I ran PET-OMat-S calculations in UPET 0.3.1 for 8 crystals that contain carbon, and the table below gives the formation energy, longitudinal speed of sound, volume per atom and shear modulus that came out of them.

```
crystal           formation energy (eV/atom)  longitudinal speed of sound (km/s)  volume per atom (Å³)  shear modulus (GPa)
GeSn5C4 (Imm2)                         0.720                                 5.2                  18.5                 61.2
Si3GeSnC (Cm)                          0.362                                 5.7                  19.2                 38.1
VWC (Pna2_1)                          -0.326                                 6.3                  11.8                136.1
ScWC2 (P6_3/mmc)                      -0.468                                 6.9                  11.2                156.6
NbSiC2 (P-4m2)                         0.204                                 7.1                  12.5                 43.4
Ti2CrWC4 (R-3m)                       -0.405                                 7.6                   9.8                158.1
TiNb2CN2 (Amm2)                       -0.920                                 8.4                  10.9                165.9
V4CN3 (Pm-3m)                         -0.895                                 9.2                   8.8                156.4
```

The formation energy and the shear modulus broadly run against each other here, so that a higher formation energy usually comes with a lower shear modulus. Ti2CrWC4 and V4CN3 go against the trend. With a formation energy of -0.405 eV/atom, Ti2CrWC4 lies above V4CN3 at -0.895 eV/atom, while its shear modulus is higher, at 158.1 GPa against 156.4 GPa. No crystal in the table has a shear modulus above that of TiNb2CN2, which is 165.9 GPa, or below that of Si3GeSnC, which is 38.1 GPa.